Point defects in crystals that contain silicon compared by maximum shift of a host atom and outward shift of the neighbours

This table gives maximum shift of a host atom and outward shift of the neighbours for 15 point defects in crystals that contain silicon. None of these values are measured. They come from PET-OMat-S calculations carried out in UPET 0.3.1.

```
crystal     crystal structure                                                                          defect  max. shift of a host atom (Å)  mean outward shift of neighbours (Å)
SiGe4                    C2/m                                      Ge vacancy (site 2 of 4), cell of 29 atoms                           2.19                                 −0.60
Si3Ge7                    R3m                                      Ge vacancy (site 5 of 7), cell of 39 atoms                           0.45                                 −0.24
ZrTi3Si4               Cmc2_1                                                    Zr vacancy, cell of 31 atoms                           0.19                                 −0.13
Si5GeC2                  Pmm2                                       C vacancy (site 2 of 2), cell of 31 atoms                           0.84                                 −0.12
CoNiSi4                  Imma                               Co-on-Ni antisite (site 1 of 2), cell of 24 atoms                           0.02                                 −0.02
CoSi2                    R-3m   Co-on-Si antisite, −2.25% biaxial strain in the (111) plane, cell of 24 atoms                           0.03                                 −0.01
WMoSi3Ge                 Amm2                                             Mo-on-Ge antisite, cell of 36 atoms                           0.02                                  0.00
Ta2W2Si7Ge               Imm2                                      Si vacancy (site 2 of 7), cell of 23 atoms                           0.09                                  0.00
Si9Ge                     R3m                               Ge-on-Si antisite (site 7 of 9), cell of 40 atoms                           0.04                                  0.03
SiGe                   Cmc2_1  Ge-on-Si antisite, +2.4% biaxial strain in the (10-10) plane, cell of 32 atoms                           0.05                                  0.05
YAlSi                    Cmcm                                              Y-on-Al antisite, cell of 36 atoms                           0.09                                  0.08
Si3GeO8                    C2                               Ge-on-Si antisite (site 2 of 2), cell of 24 atoms                           0.17                                  0.12
NiSi2                  I4/mcm           Si vacancy, +0.8% biaxial strain in the (001) plane, cell of 23 atoms                           0.20                                  0.13
Si3Ge4Sn                P-43m                                             Sn-on-Si antisite, cell of 32 atoms                           0.19                                  0.19
MgSiN2                  I-42d                                             Mg-on-Si antisite, cell of 32 atoms                           0.27                                  0.26
```

The maximum shift of a host atom and the outward shift of the neighbours do not appear to be related in any clear way for these crystals. The Mg-on-Si antisite in MgSiN2 has the largest outward shift of the neighbours in the table (0.26 Å), and the Ge vacancy in SiGe4 the smallest (−0.60 Å).